### Point defects in crystals that contain rhenium: density of states near the Fermi level, distance to the site's neighbours and change in volume per atom

The 12 point defects in crystals that contain rhenium in the table below were treated with r2SCAN in VASP, and their calculated density of states near the Fermi level, distance to the site's neighbours and change in volume per atom are listed.

\begin{tabular}{lrrrrr}
\hline
crystal & crystal structure & defect & DOS within 0.4 eV of the Fermi level (states/eV per atom) & mean distance to neighbours (Å) & change in volume (\%) \\
\hline
Ti2ReB2 & P4/mbm & 25\% F & 0.27 & 2.0088 & 3.88 \\
ReB2 & P6\_3/mmc & 6.25\% P & 0.15 & 1.9825 & 2.98 \\
Re7B3 & P6\_3mc & 16.7\% S & 0.54 & 2.3123 & 2.67 \\
Re3MoO12 & Pmmm & Ta-doped, cell of 32 atoms & 0.16 & 1.9587 & 1.70 \\
BaReO3 & cubic perovskite & F-doped, cell of 40 atoms & 0.55 & 2.1651 & 0.94 \\
RuRe2B2 & P4/mbm & 25\% W & 0.51 & 2.6527 & 0.87 \\
Re2WO9 & P4/mmm & 5.56\% N & 0.18 & 1.8678 & 0.76 \\
ReO3 & ReO3 type & W-doped, cell of 32 atoms & 0.24 & 1.8972 & 0.36 \\
ZrReSi & P-62m & Sc-doped, cell of 27 atoms & 0.31 & 2.8665 & -0.12 \\
RuReB4 & P-6m2 & Cu-doped, cell of 24 atoms & 0.20 & 2.2174 & -0.29 \\
ReW3O12 & P4/mmm & H-doped, cell of 32 atoms & 0.15 & 1.9211 & -0.36 \\
Re2C & P6\_3/mmc & Fe-doped, cell of 24 atoms & 0.29 & 2.0831 & -1.30 \\
\hline
\end{tabular}

A larger distance to the site's neighbours is, on the whole, accompanied by a higher density of states near the Fermi level. The comparison of ReB2 with 6.25% P with W-doped ReO3 runs counter to this trend. Although ReB2 with 6.25% P has the larger distance to the site's neighbours of the two (1.9825 Å against 1.8972 Å), its density of states near the Fermi level is lower (0.15 states/eV per atom against 0.24 states/eV per atom).